Calculations with PBEsol in VASP supplied the density, formation energy and volume per atom for the 9 crystals that contain lead listed here. Mean atomic masses follow from the chemical formulas and are therefore not computed quantities.

| crystal | structure | mean atomic mass (u) | density (g/cm³) | formation energy (eV/atom) | volume per atom (Å³) |
|---|---|---|---|---|---|
| GeSnPb3 | R3m | 162.59 | 7.5 | 0.26 | 36.023 |
| InPbTe2 | P4/mmm | 144.31 | 7.6 | −0.30 | 31.555 |
| SnPb3Te2Se2 | Pm | 144.18 | 7.8 | −0.42 | 30.526 |
| Zn2SnPbSb2As2 | Ama2 | 106.25 | 6.2 | 0.01 | 28.562 |
| PbSnS2 | Pmmm | 97.51 | 6.6 | −0.50 | 24.698 |
| Si7Pb | Cm | 50.47 | 3.8 | 0.19 | 21.953 |
| CaZr2PbO6 | R3m | 52.57 | 6.1 | −2.93 | 14.290 |
| TiPbN2 | R-3m | 70.77 | 9.2 | −0.53 | 12.766 |
| Si3PbC4 | R3m | 42.44 | 5.7 | 1.05 | 12.318 |

The volume per atom ranges from 12.318 Å³ for Si3PbC4 to 36.023 Å³ for GeSnPb3. A larger volume per atom usually goes along with a higher mean atomic mass, although the pattern is not strict. One departure from the rule concerns Si7Pb and TiPbN2. Although Si7Pb has the larger volume per atom (21.953 Å³, compared with 12.766 Å³), its mean atomic mass of 50.47 u is lower than the 70.77 u of TiPbN2. Separating out the 4 crystals that contain tin gives an average volume per atom of 29.952 Å³ for this group and 18.576 Å³ for all others.